What follows are calculated maximum atomic spin moments for 9 crystals with the Heusler structure. I did the calculations in FLEUR at the PBEsol level. The atomic positions and cells were taken from a prior PBE relaxation. I added the mean atomic mass for comparison, but it comes straight from the formula rather than from the calculations.

| crystal | max. spin moment of an atom (μB) | mean atomic mass (u) |
|---|---|---|
| TiAl2Co | 0.64 | 40.2 |
| MnCo2Ge | 2.98 | 61.4 |
| Li2NdIn | 3.37 | 68.2 |
| Li2GdIn | 7.00 | 71.5 |
| AlCoAg2 | 1.40 | 75.4 |
| PrMg2Cd | 2.24 | 75.5 |
| TiCo2Bi | 0.88 | 93.7 |
| CoAg2Sn | 1.57 | 98.3 |
| Ta2CoW | 1.03 | 151.2 |

I looked for a trend between maximum atomic spin moment and mean atomic mass, but the values look scattered. The 6 crystals that contain cobalt have a mean maximum atomic spin moment of 1.42 μB. For the others it is 4.20 μB.